Mean nearest-neighbour distance and band gap of films that contain zinc

The following table brings together 7 films that contain zinc, with mean nearest-neighbour distance and band gap for each, as calculated with vdW-DF-cx in the program SIESTA 5.4.2.

```json
[
  {"crystal": "Sr2ZnCu2S2O2(100)", "crystal structure": "I4/mmm", "film": "7.9 Å", "mean nearest-neighbour distance (Å)": 2.250, "band gap (eV)": 1.05},
  {"crystal": "InGaZnO4(11-20)", "crystal structure": "R3m", "film": "6.6 Å", "mean nearest-neighbour distance (Å)": 1.958, "band gap (eV)": 1.56},
  {"crystal": "Zn2In10Hg3(100)", "crystal structure": "–", "film": "9 Å, Zn at the surface", "mean nearest-neighbour distance (Å)": 3.037, "band gap (eV)": 0.00},
  {"crystal": "ZnWO4(010)", "crystal structure": "P2/c", "film": "11.6 Å", "mean nearest-neighbour distance (Å)": 1.873, "band gap (eV)": 3.00},
  {"crystal": "ZnSnP2(110)", "crystal structure": "I-42d", "film": "4.0 Å", "mean nearest-neighbour distance (Å)": 2.401, "band gap (eV)": 1.12},
  {"crystal": "CaZnF4(010)", "crystal structure": "Cmmm", "film": "3.5 Å", "mean nearest-neighbour distance (Å)": 2.119, "band gap (eV)": 3.67},
  {"crystal": "ZnO(001)", "crystal structure": "rock salt", "film": "10.7 Å", "mean nearest-neighbour distance (Å)": 2.126, "band gap (eV)": 0.99}
]
```

The largest band gap in the table belongs to CaZnF4(010), at 3.67 eV, while Zn2In10Hg3(100) sits at the other end with 0.00 eV. Broadly speaking, a larger mean nearest-neighbour distance goes hand in hand with a smaller band gap in this table. The trend does not always hold. ZnSnP2(110) has a larger mean nearest-neighbour distance than ZnO(001) (2.401 Å against 2.126 Å), yet its band gap is larger: 1.12 eV compared with 0.99 eV. A near tie in mean nearest-neighbour distance (2.119 Å for CaZnF4(010), 2.126 Å for ZnO(001)) does not carry over to the band gap, which is 3.67 eV for CaZnF4(010) and 0.99 eV for ZnO(001).